### Point defects in crystals that contain sulfur: calculated distance to the site's neighbours and change in volume per atom

I calculated distance to the site's neighbours and change in volume per atom for 15 point defects in crystals that contain sulfur with r2SCAN+D3(BJ), using VASP 6.6.1. The results are collected in the table below.

```
crystal    crystal structure                      defect  mean distance to neighbours (Å)  change in volume (%)
SnSeS                 P2_1/m                      25% Al                           2.5208                  -7.1
SnS2               CdI2 type  Be-doped, cell of 27 atoms                           2.4025                  -5.2
ZrHfTeS3                P3m1   V-doped, cell of 24 atoms                           2.4490                  -3.1
HfTiSe2S2               P2/m  Al-doped, cell of 24 atoms                           2.4831                  -0.8
PtS2               CdI2 type                     11.1% V                           2.3985                  -0.5
Sn3Se4S2               P-3m1                     12.5% P                           2.5902                  -0.4
WSeS                   P-6m2  Fe-doped, cell of 24 atoms                           2.3755                  -0.2
Zn5SeS4                  R3m                     8.33% P                           2.2955                   0.0
TaS2                     R3m  Sb-doped, cell of 24 atoms                           2.8451                   1.2
TiS3                  P2_1/m                    12.5% Sc                           2.6247                   1.5
TiMoS4                 P-6m2  In-doped, cell of 24 atoms                           2.5600                   1.9
NbS3                     P-1                      25% Zr                           2.6227                   2.0
Sb2S3                   Pnma   I-doped, cell of 40 atoms                           2.9550                   2.6
Mo4Se7S                 P3m1                      25% Sb                           2.6806                   6.1
HfNbS4                 P-3m1                      25% Bi                           3.0188                   9.3
```

As a rule, the distance to the site's neighbours is larger where the change in volume per atom is larger, though not in every case. An exception is Zn5SeS4 with 8.33% P: its change in volume per atom (0.0 %) is larger than that of SnSeS with 25% Al (-7.1 %), yet its distance to the site's neighbours (2.2955 Å) is smaller than that of SnSeS with 25% Al (2.5208 Å).